I used CP2K with LDA to calculate the mean nearest-neighbour distance and minimum direct gap of the 11 films with (110) faces in this table.

```
crystal	crystal structure	film	mean nearest-neighbour distance (Å)	minimum direct gap (eV)
AlAgSe2(110)	I-42d	6.3 Å	2.39	1.4
TiO2(110)	I4_1/amd	6.7 Å	1.83	2.2
SnSe(110)	rock salt	12.6 Å	2.76	0.4
CdGeAs2(110)	I-42d	8.4 Å	2.44	0.8
TiSnS4(110)	–	8 Å, S at the surface	2.36	0.6
Na2Se(110)	antifluorite	4.8 Å	2.79	2.1
PbS(110)	rock salt	8.3 Å	2.68	1.1
InAs(110)	zinc blende	8.6 Å	2.60	0.8
BP(110)	zinc blende	14.4 Å	1.92	1.3
GaSb(110)	zinc blende	13.0 Å	2.61	0.7
InBi(110)	zinc blende	4.7 Å	2.84	1.1
```

Set side by side, the mean nearest-neighbour distances and minimum direct gaps of these crystals show no clear pattern.